**Calculated values of distance to the site's neighbours and density of states near the Fermi level for point defects in crystals that contain indium**

The table collects the calculated distance to the site's neighbours and density of states near the Fermi level of 9 point defects in crystals that contain indium, obtained with PBEsol as implemented in Quantum ESPRESSO 7.5.

| crystal | crystal structure | defect | mean distance to neighbours (Å) | DOS within 0.4 eV of the Fermi level (states/eV per atom) |
|---|---|---|---|---|
| InBSbN | P3m1 | 25% Si, −1.2% biaxial strain in the (0001) plane | 1.946 | 0.18 |
| In2AsN | R3m | 25% Sn | 2.308 | 0.27 |
| InHgPt | P3m1 | Ge-doped, cell of 36 atoms | 2.575 | 0.37 |
| Ti3InC | Pm-3m | 25% Mg | 2.976 | 0.67 |
| Ti2InN | P6_3/mmc | 12.5% Zn | 2.976 | 0.49 |
| KInSn | half-Heusler | Ge-doped, cell of 24 atoms | 3.123 | 0.16 |
| InBi | P4/nmm | 25% Sn | 3.207 | 0.45 |
| In | hcp | 6.25% Cd | 3.271 | 0.43 |
| LaIn5Rh | P4/mmm | Hg-doped, cell of 28 atoms | 3.278 | 0.36 |

The largest distance to the site's neighbours in the table is found for Hg-doped LaIn5Rh (3.278 Å), and the smallest distance to the site's neighbours for InBSbN with 25% Si (1.946 Å). Within this set, the distance to the site's neighbours cannot be inferred from the density of states near the Fermi level, as no clear trend connects the two. For the remaining crystals the mean distance to the site's neighbours is 3.072 Å, whereas for the 3 crystals that contain nitrogen it is 2.410 Å.